### Calculated density of states near the Fermi level and Fermi velocity for crystals of three elements

The following table gives the density of states near the Fermi level and Fermi velocity for 19 crystals of three elements. These values come from RPBE calculations carried out in Elk. All structures used here were relaxed beforehand with PBE. Mean atomic masses are obtained from the formula and are not results of the calculations.

```
crystal,DOS within 0.2 eV of the Fermi level (states/eV per atom),mean Fermi velocity (×10⁵ m/s),mean atomic mass (u)
NbAlC2 (R-3m),0.183,6.77,36.0
TiNbC2 (R-3m),0.319,6.09,41.2
Al2NiRh (P4/mmm),0.439,4.63,53.9
NbMoN2 (P-3m1),0.405,5.84,54.2
GaSbN2 (P-4m2),0.351,3.95,54.9
NbAlCo2 (P4/mmm),0.736,3.83,59.4
Zn2SeS (R-3m),0.195,3.74,60.4
TiVGe2 (Pmm2),0.664,3.95,61.0
TiNbCo2 (P4/mmm),0.731,3.12,64.7
TiNbGe2 (Pmm2),0.519,5.18,71.5
TaNbC2 (R-3m),0.349,7.31,74.5
Ru2SiGe (Heusler),0.186,8.42,75.7
TaWC2 (R-3m),0.379,7.37,97.2
Zn2AgAu (Heusler),0.244,14.12,108.9
KInIr (half-Heusler),0.808,3.10,115.4
KInPt (half-Heusler),0.465,4.49,116.3
TaWGe2 (R-3m),0.848,3.80,127.5
Hg2SeS (R-3m),0.499,4.90,128.1
Cd2AgAu (Heusler),0.257,14.33,132.4
```

The Fermi velocity spans from 3.10 ×10⁵ m/s for KInIr to 14.33 ×10⁵ m/s for Cd2AgAu. Crystals with a higher density of states near the Fermi level tend to have a lower Fermi velocity. TiNbGe2 departs from this trend. Its density of states near the Fermi level is higher than that of Zn2SeS (0.519 states/eV per atom against 0.195 states/eV per atom), yet its Fermi velocity is higher (5.18 ×10⁵ m/s against 3.74 ×10⁵ m/s).